### Point defects in crystals that contain cobalt: density of states near the Fermi level and defect formation energy

Each row holds one of 7 point defects in crystals that contain cobalt, together with its density of states near the Fermi level and defect formation energy. The values come from PBEsol calculations run in VASP.

| crystal | crystal structure | defect | DOS within 0.4 eV of the Fermi level (states/eV per atom) | defect formation energy (eV) |
|---|---|---|---|---|
| Fe2Co | R32 | Fe-on-Co antisite, cell of 24 atoms | 1.51 | -0.053 |
| Y3Hf3CoHg2 | Amm2 | Co-on-Hg antisite, cell of 27 atoms | 1.16 | 0.694 |
| FeCo2WSb2 | Pmma | Sb vacancy (next to 5 Co, 4 Fe and 2 W), cell of 23 atoms | 0.99 | 0.040 |
| TiCo2Sn | Heusler | Sn-on-Co antisite, cell of 32 atoms | 0.63 | 3.564 |
| CoPtSi2 | Pmn2_1 | Co-on-Si antisite (site 1 of 2), cell of 32 atoms | 0.41 | 2.767 |
| Co3NiSi8 | Cmmm | Si vacancy (next to 2 Co and 2 Ni), cell of 23 atoms | 0.38 | 2.670 |
| CoNi3Si8 | Pm-3m | Si-on-Ni antisite, cell of 24 atoms | 0.27 | 3.264 |

Of all entries, the Fe-on-Co antisite in Fe2Co has the highest density of states near the Fermi level (1.51 states/eV per atom) and the Si-on-Ni antisite in CoNi3Si8 the lowest (0.27 states/eV per atom). Crystals with a higher density of states near the Fermi level mostly have a lower defect formation energy, though not every pair follows this. For the Sn-on-Co antisite in TiCo2Sn and the Si vacancy in Co3NiSi8 the tendency is reversed: density of states near the Fermi level 0.63 states/eV per atom against 0.38 states/eV per atom, defect formation energy 3.564 eV against 2.670 eV, so the Sn-on-Co antisite in TiCo2Sn has the higher density of states near the Fermi level but the higher defect formation energy. Averaged over the 3 crystals that contain silicon, the density of states near the Fermi level is 0.35 states/eV per atom, against 1.07 states/eV per atom for the rest.